For 8 films that contain zinc, the minimum direct gap, ionisation energy and mean nearest-neighbour distance were calculated with PBEsol using VASP. The results are given in the table below.

| crystal | crystal structure | film | minimum direct gap (eV) | ionisation energy (eV) | mean nearest-neighbour distance (Å) |
|---|---|---|---|---|---|
| NaZnP(100) | P4/nmm | 10.0 Å | 0.589 | 3.80 | 2.584 |
| Zn2Hg2TeS3(11-20) | – | 8 Å, Te at the surface | 1.451 | 5.43 | 2.373 |
| Zn2TeS(10-10) | – | 7 Å, S at the surface | 1.788 | 5.84 | 2.359 |
| ZnAlSbTe(11-20) | R3m | 4.3 Å | 1.887 | 5.26 | 2.594 |
| ZnCdSeS(11-20) | P3m1 | 8.1 Å | 1.975 | 5.99 | 2.363 |
| ZnS(110) | zinc blende | 15.2 Å | 2.292 | 6.03 | 2.290 |
| Zn5Se2S3(11-20) | R3m | 3.9 Å | 2.811 | 6.01 | 2.277 |
| ScZnAlO4(11-20) | R3m | 6.4 Å | 3.212 | 6.13 | 1.883 |

With 3.212 eV, ScZnAlO4(11-20) showed the largest minimum direct gap of all entries. At the other end, the minimum direct gap of NaZnP(100) was 0.589 eV. The minimum direct gap tended to be larger where the ionisation energy was higher, with some exceptions. An exception was Zn2Hg2TeS3(11-20), whose ionisation energy of 5.43 eV exceeded the 5.26 eV of ZnAlSbTe(11-20), while its minimum direct gap of 1.451 eV was smaller than the 1.887 eV of ZnAlSbTe(11-20).